**Tabulated transverse speed of sound, maximum zone-centre phonon frequency without LO shift, Poisson's ratio and mean nearest-neighbour distance for crystals of three elements**

In the table that follows, 10 crystals of three elements are listed together with their transverse speed of sound, maximum zone-centre phonon frequency without LO shift, Poisson's ratio and mean nearest-neighbour distance, as calculated with EAM in LAMMPS 22 Jul 2025.

```json
[
  {"crystal": "AlCu2Ag2 (Immm)", "transverse speed of sound (km/s)": 1.98, "max. phonon at Γ, no LO shift (cm⁻¹)": 263.91, "Poisson's ratio": 0.38, "mean nearest-neighbour distance (Å)": 2.6676},
  {"crystal": "FeNi2Pt (P2/m)", "transverse speed of sound (km/s)": 2.11, "max. phonon at Γ, no LO shift (cm⁻¹)": 286.59, "Poisson's ratio": 0.36, "mean nearest-neighbour distance (Å)": 2.4868},
  {"crystal": "TaCoCu (Cmcm)", "transverse speed of sound (km/s)": 2.16, "max. phonon at Γ, no LO shift (cm⁻¹)": 389.57, "Poisson's ratio": 0.35, "mean nearest-neighbour distance (Å)": 2.5095},
  {"crystal": "ZrAlAg (Imma)", "transverse speed of sound (km/s)": 2.28, "max. phonon at Γ, no LO shift (cm⁻¹)": 374.48, "Poisson's ratio": 0.37, "mean nearest-neighbour distance (Å)": 2.8225},
  {"crystal": "AlCo2Cu (P3m1)", "transverse speed of sound (km/s)": 2.28, "max. phonon at Γ, no LO shift (cm⁻¹)": 316.12, "Poisson's ratio": 0.32, "mean nearest-neighbour distance (Å)": 2.5154},
  {"crystal": "Fe5Co2Ni3 (P2/m)", "transverse speed of sound (km/s)": 2.38, "max. phonon at Γ, no LO shift (cm⁻¹)": 297.14, "Poisson's ratio": 0.35, "mean nearest-neighbour distance (Å)": 2.5105},
  {"crystal": "Fe2Co3Pt (Cmmm)", "transverse speed of sound (km/s)": 2.58, "max. phonon at Γ, no LO shift (cm⁻¹)": 318.78, "Poisson's ratio": 0.35, "mean nearest-neighbour distance (Å)": 2.4276},
  {"crystal": "FeCo3Ni (Cm)", "transverse speed of sound (km/s)": 2.58, "max. phonon at Γ, no LO shift (cm⁻¹)": 294.23, "Poisson's ratio": 0.34, "mean nearest-neighbour distance (Å)": 2.5024},
  {"crystal": "TaW2Mo (Cmm2)", "transverse speed of sound (km/s)": 2.71, "max. phonon at Γ, no LO shift (cm⁻¹)": 239.74, "Poisson's ratio": 0.30, "mean nearest-neighbour distance (Å)": 2.7420},
  {"crystal": "CoNiCu (C2)", "transverse speed of sound (km/s)": 2.83, "max. phonon at Γ, no LO shift (cm⁻¹)": 309.26, "Poisson's ratio": 0.31, "mean nearest-neighbour distance (Å)": 2.5034}
]
```

- In general, a higher Poisson's ratio is accompanied by a lower transverse speed of sound, although the relation is not strict.
- The tendency does not hold for Fe2Co3Pt and AlCo2Cu. Here Fe2Co3Pt has the higher Poisson's ratio (0.35, against 0.32 for AlCo2Cu), but its transverse speed of sound, 2.58 km/s, is higher than the 2.28 km/s found for AlCo2Cu.
- The values of the transverse speed of sound extend from 1.98 km/s, obtained for AlCu2Ag2, up to 2.83 km/s, obtained for CoNiCu.
- Of the crystals listed, 3 contain aluminium. Their mean transverse speed of sound is 2.18 km/s, against 2.48 km/s for the others.